The table below lists the density, volume per atom and lattice parameter c of 6 crystals of space group P-6 that contain germanium, as I calculated them with PBEsol in CP2K 2026.2.

| crystal | density (g/cm³) | volume per atom (Å³) | c (Å) |
|---|---|---|---|
| Pd6Si2Ge | 9.850 | 14.4 | 3.47 |
| Si3Ge3N8 | 4.262 | 11.5 | 3.01 |
| Ge3Sn3N8 | 5.578 | 14.6 | 3.28 |
| Hf3Rh3SiGe2 | 11.741 | 16.0 | 3.92 |
| Hf3Rh3Si2Ge | 11.448 | 15.7 | 3.86 |
| Hf3Ge3N8 | 7.014 | 14.6 | 3.26 |

Of the crystals listed, Hf3Rh3SiGe2 has the largest volume per atom (16.0 Å³) and Si3Ge3N8 the smallest volume per atom (11.5 Å³). I find that a larger volume per atom usually goes with a larger lattice parameter c here. I note Hf3Ge3N8 and Pd6Si2Ge as one departure from the rule. The volume per atom of Hf3Ge3N8 (14.6 Å³) is larger than that of Pd6Si2Ge (14.4 Å³), and still its lattice parameter c, 3.26 Å, is smaller than 3.47 Å. For the crystals that contain hafnium, 3 in all, the volume per atom averages 15.4 Å³, while the others average 13.5 Å³.